## Calculated Poisson's ratio, mean nearest-neighbour distance and transverse speed of sound for crystals that contain strontium

Calculations with LDA in GPAW give the Poisson's ratio, mean nearest-neighbour distance and transverse speed of sound of 11 crystals that contain strontium. The table collects the results.

| crystal | structure | Poisson's ratio | mean nearest-neighbour distance (Å) | transverse speed of sound (km/s) |
|---|---|---|---|---|
| SrCu2Se2 | I4/mmm | 0.3489 | 2.600 | 2.0 |
| SrScGeH | P-6m2 | 0.2674 | 2.404 | 2.7 |
| SrCaFe4As4 | Cmmm | 0.2426 | 2.441 | 3.0 |
| BaSrLi2P2 | Imm2 | 0.2046 | 2.738 | 3.1 |
| SrAlGeH | P3m1 | 0.1878 | 2.107 | 3.2 |
| SrCaRu4P4 | Cmmm | 0.1956 | 2.473 | 3.5 |
| SrHfO3 | cubic perovskite | 0.2563 | 2.204 | 3.8 |
| Sr2ZrSnO6 | Fm-3m | 0.2651 | 2.184 | 4.0 |
| Sr2TiSnO6 | Fm-3m | 0.2585 | 2.106 | 4.2 |
| SrGeO3 | cubic perovskite | 0.2175 | 2.044 | 4.7 |
| SrB6 | Pm-3m | 0.2056 | 1.874 | 5.7 |

Of all entries, BaSrLi2P2 has the largest mean nearest-neighbour distance (2.738 Å). At the other end stands SrB6, with 1.874 Å. An inverse trend is visible. Crystals with a higher transverse speed of sound mostly show a smaller mean nearest-neighbour distance. BaSrLi2P2 is an exception. Its transverse speed of sound is higher than that of SrScGeH (3.1 km/s against 2.7 km/s). Yet its mean nearest-neighbour distance, 2.738 Å, is larger than that of SrScGeH, 2.404 Å.